### Table of minimum direct gaps for crystals of space group R-3m

Calculated values only: minimum direct gaps of 14 crystals of space group R-3m, obtained with VASP at the r2SCAN level. The mean atomic mass is not a calculated result. It follows directly from the formula.

```
crystal,mean atomic mass (u),minimum direct gap (eV)
YOF,41.3,5.498
Rb2CdSeSO6,44.6,4.109
Al3In2N5,38.1,2.922
Li5NCl2,15.0,2.763
Ca2TeS,60.0,2.658
NaInS2,50.5,2.522
YScIn2N4,52.4,2.374
LiTaN2,54.0,2.211
NaCuBr2,61.6,1.860
CaZrN2,39.8,1.477
LiBiTe2,117.8,1.463
RbPt2S3,95.3,1.449
CsPt2Se3,126.7,1.238
CuBiCl4,69.1,1.044
```

- A higher mean atomic mass tends to come with a smaller minimum direct gap in this set.
- Ca2TeS and CaZrN2 go against this: Ca2TeS has the higher mean atomic mass (60.0 u against 39.8 u), yet its minimum direct gap is larger, 2.658 eV against 1.477 eV.
- Here too the tendency breaks down. With 41.3 u, YOF has a higher mean atomic mass than Li5NCl2 (15.0 u). Its minimum direct gap of 5.498 eV is nonetheless larger than the 2.763 eV found for Li5NCl2.